Calculated volume per atom, shear modulus and bulk modulus for crystals that contain caesium

The table below lists volume per atom, shear modulus and bulk modulus for 13 crystals that contain caesium, calculated with PBEsol in VASP.

```json
[
  {"crystal": "Cs3RbI4", "structure": "Pm-3m", "volume per atom (Å³)": 54.32, "shear modulus (GPa)": 4.7, "bulk modulus (GPa)": 10},
  {"crystal": "CsNa2", "structure": "P6_3/mmc", "volume per atom (Å³)": 53.93, "shear modulus (GPa)": 2.7, "bulk modulus (GPa)": 5},
  {"crystal": "Cs3RbIBrCl2", "structure": "P4/mmm", "volume per atom (Å³)": 45.54, "shear modulus (GPa)": 5.9, "bulk modulus (GPa)": 13},
  {"crystal": "CsPbBr3", "structure": "cubic perovskite", "volume per atom (Å³)": 40.47, "shear modulus (GPa)": 8.7, "bulk modulus (GPa)": 21},
  {"crystal": "Cs2Cd2I5Br", "structure": "I4/mmm", "volume per atom (Å³)": 39.63, "shear modulus (GPa)": 10.6, "bulk modulus (GPa)": 24},
  {"crystal": "CsGeI2Br", "structure": "Cm", "volume per atom (Å³)": 39.23, "shear modulus (GPa)": 7.8, "bulk modulus (GPa)": 14},
  {"crystal": "CsNa2As", "structure": "Heusler", "volume per atom (Å³)": 28.15, "shear modulus (GPa)": 4.0, "bulk modulus (GPa)": 21},
  {"crystal": "Cs2InAgCl6", "structure": "Fm-3m", "volume per atom (Å³)": 27.98, "shear modulus (GPa)": 12.1, "bulk modulus (GPa)": 33},
  {"crystal": "CsZn4Sb2As", "structure": "P4/mmm", "volume per atom (Å³)": 25.53, "shear modulus (GPa)": 13.2, "bulk modulus (GPa)": 31},
  {"crystal": "CsRb3O4", "structure": "C2", "volume per atom (Å³)": 22.67, "shear modulus (GPa)": 9.2, "bulk modulus (GPa)": 28},
  {"crystal": "CsNO3", "structure": "R3m", "volume per atom (Å³)": 20.45, "shear modulus (GPa)": 4.8, "bulk modulus (GPa)": 12},
  {"crystal": "CsBrF6", "structure": "R-3", "volume per atom (Å³)": 18.06, "shear modulus (GPa)": 6.1, "bulk modulus (GPa)": 11},
  {"crystal": "CsBiO3", "structure": "cubic perovskite", "volume per atom (Å³)": 16.30, "shear modulus (GPa)": 65.5, "bulk modulus (GPa)": 89}
]
```

The bulk modulus is highest for CsBiO3, with 89 GPa, and lowest for CsNa2, with 5 GPa. Crystals with a higher shear modulus tend to have a higher bulk modulus as well, though not in every case.

CsBrF6 and CsNa2As go against this tendency. CsBrF6 has the higher shear modulus (6.1 GPa against 4.0 GPa), yet its bulk modulus is lower (11 GPa against 21 GPa). The mean bulk modulus is 43 GPa for the 3 crystals that contain oxygen and 18 GPa for the rest.